# Calculated band gaps of crystals that contain oxygen

Below are 10 crystals that contain oxygen. Their band gaps come from calculations with PBEsol in Quantum ESPRESSO 7.5. The crystal structures were relaxed with r2SCAN before these calculations. The mean atomic mass is fixed by the formula. The calculations do not change it.

| crystal | structure | band gap (eV) | mean atomic mass (u) |
|---|---|---|---|
| Ba2SnPbO6 | P4/mmm | 0.00 | 69.7 |
| TaInAg2O5 | P4mm | 0.00 | 65.7 |
| Ba4Sb2O | I4/mmm | 0.60 | 115.5 |
| Ta3VO10 | Pm | 1.45 | 53.8 |
| TaNbO5 | Pm | 1.72 | 50.6 |
| Sc3InO6 | Pm | 2.74 | 34.6 |
| LaYSc2O6 | P-3m1 | 3.22 | 41.4 |
| ScTa2InO8 | P2 | 3.58 | 54.1 |
| Li2O | antifluorite | 4.92 | 10.0 |
| SiO2 | C222_1 | 5.70 | 20.0 |

Crystals with a larger band gap mostly have a lower mean atomic mass. This is a trend, not a strict rule. Compare ScTa2InO8 with TaNbO5. The band gap is larger for ScTa2InO8 (3.58 eV) than for TaNbO5 (1.72 eV). But the mean atomic mass of ScTa2InO8 (54.1 u) is higher than that of TaNbO5 (50.6 u).